Calculated maximum atomic spin moment and gap between filled and empty levels of point defects in crystals that contain oxygen

Below are calculated maximum atomic spin moment and gap between filled and empty levels for 14 point defects in crystals that contain oxygen. The method throughout is r2SCAN+D3(BJ)-ATM, and the code is the unnamed code. We did not relax the structures again here. They come from an earlier relaxation with PBEsol.

```
crystal	crystal structure	defect	max. spin moment of an atom (μB)	gap between filled and empty levels (eV)
MgZn7O8	Amm2	Ag-doped, cell of 32 atoms	0.28	0.00
Mg3Zn2O5	R-3m	Zn vacancy, cell of 39 atoms	0.28	0.00
ZrHf2TiO8	Pm	Hf vacancy (site 1 of 2), cell of 23 atoms	0.78	0.00
CaSO4	Pmn2_1	Ca vacancy, cell of 23 atoms	0.28	0.00
La2LuYO6	Pm	La vacancy (site 1 of 2), cell of 29 atoms	0.50	0.10
TaNbAl2O8	Cm	Zn-doped, cell of 36 atoms	0.30	0.43
MgZn4Cd3O8	Cm	12.5% Cu	0.65	0.43
HfO2	P4_2/nmc	Hf vacancy, cell of 47 atoms	0.66	0.66
MgZn3O4	Cm	N-doped, −2.4% biaxial strain in the (11-20) plane, cell of 32 atoms	0.54	0.67
La2O3	C2/m	16.7% Ba, −4.5% biaxial strain in the (11-20) plane	0.58	0.68
Ti2SnO6	C2	H interstitial, cell of 37 atoms	0.13	0.95
SbO2	C2/c	Ge-doped, cell of 36 atoms	0.14	1.30
HfGeO4	P6_3mc	As-doped, cell of 36 atoms	0.34	1.71
Gd2O3	P-3m1	La-doped, cell of 30 atoms	6.84	4.14
```

As far as this table goes, the gap between filled and empty levels and the maximum atomic spin moment are not related in any obvious way.